# Computed volume per atom and minimum direct gap of selected crystals of two elements

Unnamed-code calculations at the r2SCAN level gave the volume per atom and minimum direct gap of 9 crystals of two elements shown in the table. The mean atomic mass depends only on the formula and is therefore not a calculated result.

| crystal | mean atomic mass (u) | volume per atom (Å³) | minimum direct gap (eV) |
|---|---|---|---|
| Mg2Sn (antifluorite) | 55.8 | 25.757 | 2.01 |
| LaCl3 (Fm-3m) | 61.3 | 22.512 | 2.86 |
| IrAs2 (P2_1/c) | 114.0 | 17.640 | 1.20 |
| GeSn (P2_1) | 95.7 | 25.916 | 0.36 |
| Na3As (P6_3/mmc) | 36.0 | 24.682 | 0.68 |
| BaO2 (Pnma) | 56.4 | 16.660 | 4.07 |
| Si7Sn (Cm) | 39.4 | 21.733 | 0.74 |
| HfO2 (Pca2_1) | 70.2 | 11.130 | 5.16 |
| SiGe2 (P-3m1) | 57.8 | 21.798 | 1.04 |

The minimum direct gap and the volume per atom tend to change in opposite directions: crystals with a larger minimum direct gap mostly have a smaller volume per atom. Mg2Sn has a larger minimum direct gap than Si7Sn (2.01 eV against 0.74 eV), but its volume per atom is larger (25.757 Å³ against 21.733 Å³). Separating the 3 crystals that contain tin from the others gives mean volumes per atom of 24.469 Å³ and 19.070 Å³, respectively.